Let's start with the table. It has 6 films that contain tin, and the band gap, electron affinity and surface energy relative to the bulk and H2 for each come from calculations with r2SCAN in the unnamed plane-wave code.

```
crystal          crystal structure              film  band gap (eV)  electron affinity (eV)  surface energy against bulk and H2 (J/m²)
Ge2SnC3(010)                  Imm2  10.0 Å, H-capped            2.2                   2.201                                     -0.265
Si2Sn(101)                I4_1/amd   4.0 Å, H-capped            1.4                   3.432                                      0.209
Si2Ge3Sn(11-20)               P3m1   4.0 Å, H-capped            2.3                   2.819                                      0.219
SiSn(010)                       Cm   4.2 Å, H-capped            2.0                   3.048                                      0.252
Ge3Sn(10-10)                 P-3m1  10.8 Å, H-capped            0.5                   3.875                                      0.285
Si3Sn(010)                    Fmm2  19.3 Å, H-capped            0.6                   3.804                                      0.320
```

Among these crystals, Ge3Sn(10-10) has the largest electron affinity, 3.875 eV, while Ge2SnC3(010) has the smallest, 2.201 eV. Now compare band gap with electron affinity: crystals with a larger band gap mostly have a smaller electron affinity. If you compare Si2Ge3Sn(11-20) with Ge2SnC3(010), it goes against the trend. Si2Ge3Sn(11-20) has the larger band gap (2.3 eV against 2.2 eV), and still its electron affinity (2.819 eV) is larger than that of Ge2SnC3(010) (2.201 eV).